**Calculated transverse speed of sound and elastic constant C44 of crystals of space group Fm-3m**

Values of transverse speed of sound and elastic constant C44 are given for 12 crystals of space group Fm-3m. All were calculated with PET-MAD-S 1.6 in UPET.

| crystal | transverse speed of sound (km/s) | C44 (GPa) |
|---|---|---|
| AlIr7 | 2.82 | 201 |
| Ca3Al | 2.70 | 25 |
| Rb2KScH6 | 2.66 | 13 |
| InCu7 | 2.42 | 85 |
| Cs2NaScCl6 | 2.19 | 13 |
| Cs2NaAlCl6 | 2.13 | 15 |
| ZrZn3 | 1.84 | 24 |
| Cs2LiLaCl6 | 1.81 | 12 |
| Cs2CdHgCl6 | 1.64 | 14 |
| Rb2PtCl6 | 1.42 | 10 |
| Cs2SBrF6 | 1.42 | 4 |
| Cs2PtI6 | 1.06 | 7 |

The table shows a tendency for the transverse speed of sound to be higher in crystals whose elastic constant C44 is higher. The tendency does not hold in every case. Compare ZrZn3 and Rb2KScH6: the former has the higher elastic constant C44 (24 GPa against 13 GPa), but its transverse speed of sound is lower (1.84 km/s against 2.66 km/s). Cs2SBrF6 has the lowest elastic constant C44 in the table, at 4 GPa. The highest elastic constant C44, 201 GPa, is found for AlIr7. Whether each of these crystals can be synthesized is not established by these calculations, and some are known only as hypothetical structures.